**Crystals that contain hafnium: formation energy and mean nearest-neighbour distance**

We calculate the formation energy and mean nearest-neighbour distance of 14 crystals that contain hafnium. We use PBEsol and run the calculations in VASP. The table below shows the results.

| crystal | formation energy (eV/atom) | mean nearest-neighbour distance (Å) |
|---|---|---|
| HfW (P4/mmm) | 0.34 | 2.7831 |
| HfTi (C2/m) | 0.04 | 2.9332 |
| Hf3Al2W3C4 (P3m1) | -0.38 | 2.2904 |
| Zr4HfSe10 (I4/m) | -1.03 | 2.7627 |
| HfNb4C2N3 (R3m) | -1.13 | 2.1995 |
| Hf2Nb2RuN5 (R3m) | -1.22 | 2.1752 |
| Hf3Sn3O2 (P-62m) | -1.31 | 2.4106 |
| Zr4HfS10 (I4/m) | -1.33 | 2.6636 |
| Hf3Nb2N5 (R-3m) | -1.67 | 2.2185 |
| Hf4Ti2CN5 (P-3m1) | -1.68 | 2.1964 |
| Hf2N2O (C2/m) | -2.34 | 2.1098 |
| ZrHf3Pb4O12 (I4mm) | -2.63 | 2.1297 |
| ZrHf2VO8 (C2/m) | -3.18 | 2.1073 |
| BaEuHf2O6 (P4/mmm) | -3.44 | 2.2280 |

- The formation energy and the mean nearest-neighbour distance tend to rise together. A higher formation energy usually goes with a larger mean nearest-neighbour distance.
- BaEuHf2O6 has a formation energy of -3.44 eV/atom and a mean nearest-neighbour distance of 2.2280 Å. Hf2Nb2RuN5 has a higher formation energy, -1.22 eV/atom. Its mean nearest-neighbour distance, 2.1752 Å, is nonetheless smaller. This pair goes against the trend.
- The mean nearest-neighbour distance ranges from 2.1073 Å for ZrHf2VO8 to 2.9332 Å for HfTi.